# Computed density of states near the Fermi level, degree of spin polarisation near the Fermi level and maximum atomic spin moment across crystals that contain tantalum

For 6 crystals that contain tantalum, the density of states near the Fermi level, degree of spin polarisation near the Fermi level and maximum atomic spin moment were calculated with rSCAN, using VASP, and the results are collected in the table. All calculations start from structures that were relaxed earlier with PBE.

| crystal | structure | DOS within 0.2 eV of the Fermi level (states/eV per atom) | degree of spin polarisation (%) | max. spin moment of an atom (μB) |
|---|---|---|---|---|
| Ta3Mn3Al2 | R3m | 0.6 | 28.34 | 2.909 |
| TiTaNi4 | F-43m | 1.1 | 42.16 | 0.610 |
| TaFePb2O6 | Pmm2 | 0.1 | 48.77 | 4.061 |
| Ba2TaFeO6 | P4/mmm | 0.1 | 67.36 | 4.008 |
| TiTaO4 | Cmmm | 0.5 | 76.00 | 0.574 |
| ScTaFe3Pt3 | P-4m2 | 0.4 | 87.10 | 2.522 |

For the 3 crystals that contain iron, the density of states near the Fermi level averages 0.2 states/eV per atom. The others average 0.7 states/eV per atom. As a rule, where the density of states near the Fermi level is higher, the maximum atomic spin moment is smaller. Ta3Mn3Al2 and TiTaO4 go against this tendency: Ta3Mn3Al2 has the higher density of states near the Fermi level (0.6 states/eV per atom against 0.5 states/eV per atom), yet its maximum atomic spin moment is larger, 2.909 μB against 0.574 μB.

The calculations describe each crystal as given, but they do not tell whether all of them can be made. Some of them exist only on paper.